Here are 9 crystals of space group Pmmn that contain palladium. The columns show net spin moment per atom, volume per atom and formation energy. These are calculated values. The method is PBE, and the program is VASP. One column is not computed: the mean atomic mass. It is taken from the formula.

| crystal | mean atomic mass (u) | net moment per atom (μB) | volume per atom (Å³) | formation energy (eV/atom) |
|---|---|---|---|---|
| Ni3Pd | 71 | 0.6 | 12.1 | 0.05 |
| NiPd | 83 | 0.5 | 13.3 | 0.04 |
| Cr3Cu4Pd5 | 79 | 0.0 | 14.1 | -0.01 |
| FePd3 | 94 | 1.0 | 14.7 | -0.09 |
| NbV2Ni4Pd5 | 80 | 0.0 | 13.6 | -0.22 |
| Nb2VNi2Pd7 | 92 | 0.0 | 14.7 | -0.32 |
| ZrNb2Co2Pd7 | 95 | 0.0 | 15.2 | -0.40 |
| Y2CoPdSi2 | 67 | 0.0 | 17.9 | -0.85 |
| Lu2NiPdGe2 | 110 | 0.0 | 17.9 | -0.88 |

Compare the volume per atom with the formation energy. Crystals with a larger volume per atom mostly have a lower formation energy. This is a tendency, not a rule. Cr3Cu4Pd5 and NbV2Ni4Pd5 break this trend. Cr3Cu4Pd5 has the larger volume per atom of the two, 14.1 Å³ against 13.6 Å³. Yet its formation energy is higher: -0.01 eV/atom against -0.22 eV/atom.